Listed here are 8 sheets that contain sulfur with their net spin moment per atom, mean nearest-neighbour distance and ionisation energy, calculated with PBEsol in GPAW.

| crystal | net moment per atom (μB) | mean nearest-neighbour distance (Å) | ionisation energy (eV) |
|---|---|---|---|
| AlCoP2S6 | 0.200 | 2.13 | 4.881 |
| AlFeP2S6 | 0.300 | 2.14 | 4.448 |
| CrCoS2Br2 | 0.493 | 2.32 | 5.606 |
| CrGaS2I2 | 0.500 | 2.51 | 5.408 |
| CrPS4 | 0.500 | 2.11 | 5.648 |
| MnGeP2S6 | 0.500 | 2.16 | 5.351 |
| MnBi2S4 | 0.714 | 2.65 | 5.461 |
| CrSBr | 1.000 | 2.40 | 5.691 |

Where the ionisation energy is higher, the net spin moment per atom is usually larger too. Compare CrCoS2Br2 and CrGaS2I2. The ionisation energy is 5.606 eV for CrCoS2Br2 and 5.408 eV for CrGaS2I2. The net spin moment per atom of CrCoS2Br2, 0.493 μB, is nevertheless smaller than that of CrGaS2I2, 0.500 μB.

The 4 crystals that contain phosphorus have a mean net spin moment per atom of 0.375 μB. The others have a mean of 0.677 μB. The net spin moment per atom ranges from 0.200 μB for AlCoP2S6 to 1.000 μB for CrSBr.